Below are the density, Young's modulus and formation energy of 8 crystals that contain tantalum. They were calculated with UPET, using PET-OMat-S+D3(BJ).

```
crystal    structure  density (g/cm³)  Young's modulus (GPa)  formation energy (eV/atom)
TaIrS4        Pmn2_1              7.4                  75.22                      −0.894
TaPBr8          P2/m              4.9                  25.08                      −0.834
Ta2Br5Cl3         Cm              5.3                  21.87                      −1.323
TaBiBr8         P2/m              5.3                  17.33                      −1.035
ScTaCl8           P2              3.2                  16.37                      −1.900
TaBiCl8           P2              3.8                  11.44                      −1.468
TaGaCl8           P2              3.1                  10.77                      −1.529
TaAlCl8           P2              2.9                   9.60                      −1.683
```

At 75.22 GPa, TaIrS4 showed the highest Young's modulus of the table. TaAlCl8 showed the lowest Young's modulus, at 9.60 GPa. A higher density generally went together with a higher Young's modulus.

TaBiBr8 and TaPBr8 did not follow this tendency. TaBiBr8 had the higher density of the two (5.3 g/cm³ against 4.9 g/cm³), but its Young's modulus of 17.33 GPa was lower than the 25.08 GPa of TaPBr8. The 5 crystals that contain chlorine had a mean Young's modulus of 14.01 GPa, the others one of 39.21 GPa.